The maximum atomic spin moments below were calculated for 8 crystals of space group C2 with PBE+U, using VASP. The mean atomic mass column is derived from the formula, not computed.

\begin{tabular}{lrr}
\hline
crystal & max. spin moment of an atom (μB) & mean atomic mass (u) \\
\hline
Zn3Ni9O16 & 1.8 & 35 \\
Sr3Ni2Ge4O14 & 1.8 & 39 \\
Sr3Ni2Sn4O14 & 2.1 & 47 \\
VCr2CoO6 & 2.9 & 31 \\
CoAg10Pb3O12 & 3.0 & 75 \\
NaCoP2O7 & 3.1 & 23 \\
Ba6MnCo3O12 & 3.5 & 57 \\
Sr3FeGe5O14 & 3.7 & 39 \\
\hline
\end{tabular}

Of the crystals, 3 contain nickel. Their mean maximum atomic spin moment is 1.9 μB, against 3.2 μB for the others. No clear trend connects mean atomic mass with maximum atomic spin moment in this table.